For 17 crystals of space group P6/mmm, the table gives the longitudinal speed of sound and elastic constant C11 as calculated with PET-MAD-S 1.6 in UPET. The mean atomic mass is not a result of the calculations but follows from the formula.

```
crystal	longitudinal speed of sound (km/s)	C11 (GPa)	mean atomic mass (u)
YSi2	5.362	117.97	48
Ta4Al3	5.302	338.49	115
YGa2	4.724	165.25	76
SrIn2	3.513	98.04	106
SrCaPt10	4.131	240.11	173
WS2O	6.314	199.85	66
TaB2	6.487	501.56	68
MoB2	7.415	463.42	39
HfAl2	5.365	199.52	77
VB2	10.390	622.03	24
NbAl2	6.902	222.26	49
LaIr3Pb2	3.939	222.03	188
NbB2	7.798	430.42	38
Al3Mo4	6.894	368.58	66
YB2	7.884	316.82	37
Li2Ag	3.514	46.04	41
Nb4Cu3	5.454	261.42	80
```

- Crystals with a higher longitudinal speed of sound tend to have a higher elastic constant C11 as well.
- The tendency does not hold for YB2 and TaB2: the longitudinal speed of sound of YB2 is higher (7.884 km/s against 6.487 km/s), but its elastic constant C11, 316.82 GPa, is lower than that of TaB2, 501.56 GPa.
- The longitudinal speed of sound ranges from 3.513 km/s for SrIn2 to 10.390 km/s for VB2.
- The series VB2 10.390 km/s, NbB2 7.798 km/s, TaB2 6.487 km/s changes one element down a group, and the longitudinal speed of sound decreases at each step.
- Averaged over the 5 crystals that contain boron, the longitudinal speed of sound is 7.995 km/s, against 5.118 km/s for the rest.